For 7 point defects in crystals that contain gallium we calculated the maximum gap near the Fermi level, substitution energy and distance to the site's neighbours with PBE+D3(BJ), using GPAW 26.7.0. The results are collected in the table below.

```
crystal   crystal structure                                                              defect  max. gap near the Fermi level (eV)  substitution energy (eV)  mean distance to neighbours (Å)
GaSe                    R3m                                          Hg-doped, cell of 28 atoms                                0.46                      1.26                             2.66
Ga2CS                   R3m                                          As-doped, cell of 28 atoms                                1.13                      1.84                             2.41
Ga2TeSe                 R3m  Bi-doped, −1% biaxial strain in the (0001) plane, cell of 28 atoms                                0.33                      1.38                             2.69
Ga2SeS                P-6m2                                          In-doped, cell of 32 atoms                                0.99                      0.38                             2.59
Ga3Te2Se               C2/m                                          Cd-doped, cell of 36 atoms                                0.68                      0.70                             2.71
GaS                    R-3m                                          In-doped, cell of 28 atoms                                1.36                      0.34                             2.53
AlGa3P4               P-4m2                                          As-doped, cell of 32 atoms                                1.58                      0.23                             2.44
```

Sorting by maximum gap near the Fermi level and by distance to the site's neighbours gives broadly opposite orders, since crystals with a larger maximum gap near the Fermi level tend to have a smaller distance to the site's neighbours. Cd-doped Ga3Te2Se and Hg-doped GaSe go against this tendency. The maximum gap near the Fermi level of Cd-doped Ga3Te2Se (0.68 eV) is larger than that of Hg-doped GaSe (0.46 eV), yet its distance to the site's neighbours (2.71 Å) is larger than the distance to the site's neighbours of Hg-doped GaSe (2.66 Å).

For the 4 crystals that contain selenium, the mean distance to the site's neighbours comes to 2.66 Å. For all others it comes to 2.46 Å. The largest distance to the site's neighbours in the table belongs to Cd-doped Ga3Te2Se, and the smallest distance to the site's neighbours belongs to As-doped Ga2CS. The defect energies are for neutral defects, with atoms exchanged against the pure elements.